# Crystals of space group Cmmm: density and volume per atom

The density and volume per atom given here for 13 crystals of space group Cmmm are computed values. They come from PBE calculations carried out with VASP 6.6.1. The mean atomic mass is derived from the formula of each crystal. It is not an output of the calculations.

| crystal | density (g/cm³) | mean atomic mass (u) | volume per atom (Å³) |
|---|---|---|---|
| YMg2B6 | 3.551 | 22.49 | 10.52 |
| Na4InAgH8 | 2.516 | 23.05 | 15.21 |
| PbC3O8 | 4.980 | 30.94 | 10.32 |
| MnSnO4 | 5.944 | 39.61 | 11.07 |
| Ni3PdSi8 | 4.946 | 42.26 | 14.19 |
| Ge3PbO8 | 7.012 | 46.09 | 10.91 |
| BiPO4 | 7.048 | 50.66 | 11.93 |
| ZrTi2O | 5.552 | 50.74 | 15.18 |
| AlCoCu2 | 7.202 | 53.25 | 12.28 |
| Y3InN4 | 6.324 | 54.70 | 14.36 |
| Ta2MoS8 | 4.213 | 64.94 | 25.59 |
| CoRu | 10.283 | 80.00 | 12.92 |
| TiW2 | 14.279 | 138.52 | 16.11 |

- Sorting by density roughly sorts the crystals by mean atomic mass as well. Where the density is higher, the mean atomic mass is usually higher.
- An example against the trend is Ge3PbO8. Its density of 7.012 g/cm³ exceeds the 4.213 g/cm³ of Ta2MoS8. Its mean atomic mass of 46.09 u is nonetheless lower than that of Ta2MoS8, which is 64.94 u.
- The volume per atom is 25.59 Å³ in Ta2MoS8 and 10.91 Å³ in Ge3PbO8. This explains why Ta2MoS8 is the less dense of the two despite its heavier atoms. Density is the ratio of mean atomic mass to volume per atom, and the volume term dominates here.
- Of all crystals listed, TiW2 has the highest density (14.279 g/cm³). Na4InAgH8 has the lowest density (2.516 g/cm³).